Films that contain silver: mean nearest-neighbour distance and surface energy

Below are 8 films that contain silver. For each, mean nearest-neighbour distance and surface energy were computed with CHGNet 0.3.0 in the chgnet package.

```
crystal,crystal structure,film,mean nearest-neighbour distance (Å),surface energy (J/m²)
CoAg(11-20),WC type,5.4 Å,2.47,0.691
Cs2GaAgF6(110),Fm-3m,9.5 Å,2.19,0.236
MgAg3(111),Cu3Au type,4.8 Å,2.87,0.367
CrAg2O2(10-10),P-3m1,5.0 Å,2.06,0.722
Ti4CuAg(110),P4/mmm,4.1 Å,2.70,1.309
Ag3Sn(100),Pmmn,4.8 Å,2.90,0.274
PrAg2Si2(100),I4/mmm,4.2 Å,2.58,0.682
AgRu(11-20),R-3m,9.5 Å,2.60,0.942
```

Here the mean nearest-neighbour distance of a crystal does not help to predict its surface energy. The surface energy of Ti4CuAg(110) is the highest here, at 1.309 J/m². That of Cs2GaAgF6(110) is the lowest, at 0.236 J/m².